# Density of states near the Fermi level and Fermi velocity of crystals with the fcc structure

For 8 crystals with the fcc structure we calculated density of states near the Fermi level and Fermi velocity with PBE, using ABINIT, and collected the results in the table.

```
crystal  DOS within 0.2 eV of the Fermi level (states/eV per atom)  mean Fermi velocity (×10⁵ m/s)
Ag                                                            0.27                           13.94
Li                                                            0.50                            7.94
Sn                                                            0.55                           14.48
K                                                             0.78                            8.01
Ru                                                            1.12                            6.68
Co                                                            1.19                            3.69
Fe                                                            1.46                            3.80
Ni                                                            1.69                            2.79
```

The Fermi velocity and the density of states near the Fermi level tend to move in opposite directions: a higher Fermi velocity usually comes with a lower density of states near the Fermi level. Sn and Ag go against this. The Fermi velocity is 14.48 ×10⁵ m/s for Sn and 13.94 ×10⁵ m/s for Ag, while the density of states near the Fermi level is 0.55 states/eV per atom for Sn and 0.27 states/eV per atom for Ag, so Sn has the higher density of states near the Fermi level despite its higher Fermi velocity. Of all entries, Sn has the highest Fermi velocity (14.48 ×10⁵ m/s) and Ni the lowest Fermi velocity (2.79 ×10⁵ m/s).